We calculated mean nearest-neighbour distance, transverse speed of sound, bulk modulus and formation energy for 10 crystals that contain aluminium with PET-OMat-S, running UPET. The values follow.

```
crystal            mean nearest-neighbour distance (Å)  transverse speed of sound (km/s)  bulk modulus (GPa)  formation energy (eV/atom)
TiAl2 (fluorite)                                 2.687                               2.3                74.5                        0.22
AlIn2As2N (Imm2)                                 2.351                               1.6                72.6                       -0.16
TiAl2Ag (I-4m2)                                  2.786                               2.7               100.6                       -0.17
AlP (rock salt)                                  2.531                               4.3                95.6                       -0.34
NbAlCoNi (P4mm)                                  2.514                               3.3               179.0                       -0.40
Al3FeNi4 (Cmmm)                                  2.479                               2.9               161.7                       -0.49
AlFe5Si4 (P4/mmm)                                2.372                               4.4               223.1                       -0.49
Al3P2N (Imm2)                                    2.079                               4.7               100.7                       -0.74
AlGaS3 (R3c)                                     2.404                               3.3                89.3                       -0.75
Al4RhRu3 (Im-3m)                                 2.600                               3.6               194.3                       -0.76
```

- The highest transverse speed of sound is that of Al3P2N, at 4.7 km/s, and the lowest is that of AlIn2As2N, at 1.6 km/s.
- Crystals with a higher formation energy mostly have a lower transverse speed of sound.
- AlP and Al3FeNi4 go against this tendency. The formation energy of AlP is -0.34 eV/atom and that of Al3FeNi4 is -0.49 eV/atom, but the transverse speed of sound of AlP, 4.3 km/s, is higher than that of Al3FeNi4, 2.9 km/s.
- The tendency likewise fails for AlFe5Si4 against AlGaS3: a higher formation energy (-0.49 eV/atom against -0.75 eV/atom) goes with a higher transverse speed of sound (4.4 km/s against 3.3 km/s).
- For Al3P2N and AlGaS3 the formation energies are nearly equal, -0.74 eV/atom and -0.75 eV/atom, while the transverse speeds of sound differ clearly, 4.7 km/s and 3.3 km/s.